All values in the table are calculated results: the elastic constant C11, lattice parameter c, transverse speed of sound and volume per atom of 11 crystals with the wurtzite structure, obtained with PET-OMat-S in UPET 0.3.1.

| crystal | C11 (GPa) | c (Å) | transverse speed of sound (km/s) | volume per atom (Å³) |
|---|---|---|---|---|
| MgTe | 50.8 | 7.49 | 1.800 | 34.522 |
| CuO | 152.2 | 5.34 | 1.862 | 11.534 |
| InSb | 67.1 | 7.67 | 1.892 | 36.519 |
| MnSe | 67.4 | 6.85 | 1.978 | 26.148 |
| InAs | 82.5 | 7.17 | 2.167 | 29.692 |
| GaAs | 112.6 | 6.68 | 2.741 | 23.812 |
| ZnO | 180.7 | 5.30 | 2.829 | 12.410 |
| ZnS | 122.9 | 6.31 | 2.951 | 20.225 |
| AlAs | 126.2 | 6.64 | 3.353 | 23.555 |
| BSb | 217.9 | 6.13 | 3.716 | 18.350 |
| BP | 381.2 | 5.31 | 7.325 | 11.773 |

Looking at the transverse speed of sound, the two ends are BP (7.325 km/s) and MgTe (1.800 km/s). In general, the transverse speed of sound and the elastic constant C11 go up together, although not in every case. This does not hold for InAs and CuO, though: the transverse speed of sound of InAs is higher (2.167 km/s compared with 1.862 km/s), yet its elastic constant C11 is lower than that of CuO (82.5 GPa compared with 152.2 GPa). AlAs compared with ZnO does not follow the tendency either. With 3.353 km/s against 2.829 km/s, AlAs has the higher transverse speed of sound, yet AlAs has an elastic constant C11 of 126.2 GPa, which is lower than the 180.7 GPa we got for ZnO. The transverse speed of sound falls steadily along AlAs 3.353 km/s, GaAs 2.741 km/s, InAs 2.167 km/s, where one element moves down its group of the periodic table.